## Computed values of formation energy and net spin moment per atom outside the frozen 4f shells for crystals of three elements

The table lists the formation energy and net spin moment per atom outside the frozen 4f shells of 8 crystals of three elements, calculated with PBE+U in VASP 6.6.1. The mean atomic mass requires no calculation of the crystal. It follows from the formula alone.

| crystal | formation energy (eV/atom) | mean atomic mass (u) | net moment per atom, without frozen 4f (μB) |
|---|---|---|---|
| NdCoO3 (Pnma) | -2.58 | 50.23 | 0.000 |
| Sm2Eu3Sb3 (P6_3/mcm) | -0.94 | 140.24 | 2.915 |
| NdEuB12 (Fm-3m) | -0.48 | 30.42 | 0.000 |
| PrGd2Ru (Pnma) | -0.20 | 139.12 | 3.717 |
| Sm7Gd2Co6 (R-3) | -0.10 | 114.71 | 0.950 |
| SmEuCo10 (Pmmm) | 0.02 | 74.30 | 0.685 |
| Eu2TbOs (Pnma) | 0.09 | 163.27 | 3.612 |
| GdDyBe2 (Pbcm) | 0.15 | 84.44 | 1.903 |

As a tendency, the mean atomic mass is higher in those crystals whose net spin moment per atom outside the frozen 4f shells is larger. PrGd2Ru and Sm2Eu3Sb3 depart from this pattern. The net spin moment per atom outside the frozen 4f shells is larger for PrGd2Ru (3.717 μB) than for Sm2Eu3Sb3 (2.915 μB), yet the mean atomic mass of PrGd2Ru, at 139.12 u, is lower than the 140.24 u found for Sm2Eu3Sb3.